The following table gives calculated values for the minimum direct gap and effective electron mass of 12 crystals of space group Cm. The calculations were carried out in VASP 6.6.1 with r2SCAN. Only the mean atomic mass is not a calculated quantity here, as it follows from the formula.

| crystal | mean atomic mass (u) | minimum direct gap (eV) | electron mass (mₑ) |
|---|---|---|---|
| La5ScO9 | 58.9 | 4.223 | 2.075 |
| Ba4Y2ScAlSe10 | 88.3 | 2.112 | 0.500 |
| YSc2Ga3N6 | 39.3 | 1.557 | 0.476 |
| AlGa2BP4 | 37.6 | 1.380 | 0.427 |
| Al7Sb4As3 | 64.3 | 1.370 | 0.355 |
| AlIn3B2N6 | 39.8 | 1.019 | 0.228 |
| Mg3Zn2Se2S3 | 45.8 | 2.956 | 0.222 |
| AlGa3PN3 | 38.6 | 0.446 | 0.191 |
| In2Se2S | 83.9 | 0.729 | 0.165 |
| AlGa3SbAs3 | 72.8 | 0.801 | 0.075 |
| Ga3SbAsP | 72.8 | 0.762 | 0.063 |
| Zn2BeHg3Te6 | 125.6 | 0.520 | 0.054 |

The table suggests a connection between effective electron mass and minimum direct gap. Crystals with a larger effective electron mass usually show a larger minimum direct gap as well. The trend does not hold for AlGa2BP4 and Mg3Zn2Se2S3. Although the effective electron mass of AlGa2BP4 is larger (0.427 mₑ compared with 0.222 mₑ), its minimum direct gap of 1.380 eV is smaller than the 2.956 eV of Mg3Zn2Se2S3.